The table below holds the density, volume per atom and minimum direct gap of 13 crystals of space group Fm-3m, obtained from r2SCAN calculations performed in the unnamed plane-wave code. The mean atomic mass is not a calculated result but follows from the chemical formula.

| crystal | density (g/cm³) | volume per atom (Å³) | mean atomic mass (u) | minimum direct gap (eV) |
|---|---|---|---|---|
| KHf2BiO6 | 8.41 | 13.8 | 70.1 | 1.4 |
| Cs2InTlF6 | 5.49 | 21.1 | 69.9 | 5.1 |
| Ba2LaTaO6 | 6.97 | 16.4 | 69.1 | 4.1 |
| TiSnPb2O6 | 8.75 | 12.9 | 67.7 | 3.1 |
| Ba2LaSbO6 | 6.44 | 16.3 | 63.1 | 4.9 |
| SrSn2PbO6 | 7.75 | 13.5 | 62.8 | 2.2 |
| Ba2TiPbO6 | 7.35 | 14.1 | 62.6 | 2.0 |
| BaZr2PbO6 | 7.07 | 14.6 | 62.3 | 3.6 |
| Ba2YSbO6 | 6.44 | 15.0 | 58.1 | 4.8 |
| Ba2ScSbO6 | 6.42 | 13.9 | 53.7 | 4.2 |
| ZrGe2SnO6 | 5.61 | 13.4 | 45.1 | 1.9 |
| TiCd2SiO6 | 6.49 | 10.1 | 39.7 | 1.3 |
| Ca2TiSnO6 | 4.67 | 12.2 | 34.3 | 3.7 |

A larger volume per atom mostly goes with a larger minimum direct gap. Compared with Ca2TiSnO6, KHf2BiO6 has a larger volume per atom, 13.8 Å³ against 12.2 Å³, and nevertheless a smaller minimum direct gap, 1.4 eV against 3.7 eV. Cs2InTlF6 has the largest volume per atom in the table at 21.1 Å³, while TiCd2SiO6 has the smallest at 10.1 Å³.

Some of the crystals considered here are hypothetical, and calculations of this type cannot show whether they can be prepared.